Volume per atom and formation energy for a set of crystals that contain hafnium

Calculations with PBEsol in GPAW gave the volume per atom and formation energy of 19 crystals that contain hafnium, which are listed here. Unlike the other columns, the mean atomic mass follows directly from the formula.

```
crystal     structure  mean atomic mass (u)  volume per atom (Å³)  formation energy (eV/atom)
ZrHfIn6          I4mm                119.83                21.452                      −0.239
HfGe2            Fddd                107.92                17.275                      −0.547
HfRuB           P-62m                 96.79                12.760                      −0.762
ZrHf2NbS8       P-4m2                 66.47                19.331                      −1.206
Hf2NbWGe8        Pmmm                101.23                16.359                      −0.304
SrHf2PbO6        Pmm2                 74.78                14.100                      −2.963
KLaZrHfO6       F-43m                 54.37                13.867                      −3.188
HfTiSe4         P-4m2                 90.37                21.805                      −0.900
Sr2ZrHfO6      P4/mbm                 54.09                13.626                      −3.396
HfNb3Ge4         Pmmn                 93.47                16.884                      −0.357
ZrHfRe4        P6_3mc                169.09                16.957                      −0.361
HfTi4NbC6        P3m1                 44.58                10.512                      −0.868
HfTi5N6         P-6m2                 41.82                 9.708                      −1.785
HfTi3N4        P4/mmm                 47.26                 9.981                      −1.871
HfTaO4        P-42_1m                 70.57                12.159                      −3.008
Zr3Hf3C2N2         R3                 86.12                14.291                      −1.142
ZrHf3N2          Amm2                109.12                15.284                      −1.362
HfTiPb2O6        Amm2                 73.68                13.473                      −2.455
HfTiGe2          Pmmn                 92.90                16.973                      −0.537
```

In most cases, a higher formation energy goes with a higher mean atomic mass. HfTi4NbC6 and SrHf2PbO6 run against this tendency: HfTi4NbC6 has the higher formation energy (−0.868 eV/atom against −2.963 eV/atom), yet its mean atomic mass is lower (44.58 u against 74.78 u). The tendency also fails for HfTiGe2 relative to ZrHf3N2. With a higher formation energy of −0.537 eV/atom compared with −1.362 eV/atom, HfTiGe2 nevertheless shows a lower mean atomic mass, 92.90 u against 109.12 u. ZrHfIn6 shows the highest formation energy, −0.239 eV/atom, while Sr2ZrHfO6 shows the lowest formation energy, −3.396 eV/atom. Some of these crystals exist only on paper, and calculations of this type do not tell whether all of them can be made.